This table covers 6 crystals of space group I422. The columns give density of states near the Fermi level, lattice parameter a and formation energy, calculated with PBE using CP2K.

| crystal | DOS within 0.2 eV of the Fermi level (states/eV per atom) | a (Å) | formation energy (eV/atom) |
|---|---|---|---|
| ZnAl4Pd | 0.365 | 6.2372 | -0.2733 |
| Na4MgAu | 0.394 | 7.9617 | -0.1139 |
| HgPtPb4 | 0.416 | 7.5871 | -0.0148 |
| HgPdPb4 | 0.422 | 7.5548 | -0.0591 |
| NiHgPb4 | 0.514 | 7.5732 | 0.1277 |
| AuRhPb4 | 0.559 | 7.2053 | -0.0029 |

As a tendency, a higher formation energy goes with a higher density of states near the Fermi level. HgPtPb4 and HgPdPb4 go against the tendency. The formation energy is higher for HgPtPb4, at -0.0148 eV/atom against -0.0591 eV/atom. Its density of states near the Fermi level is still lower, at 0.416 states/eV per atom against 0.422 states/eV per atom.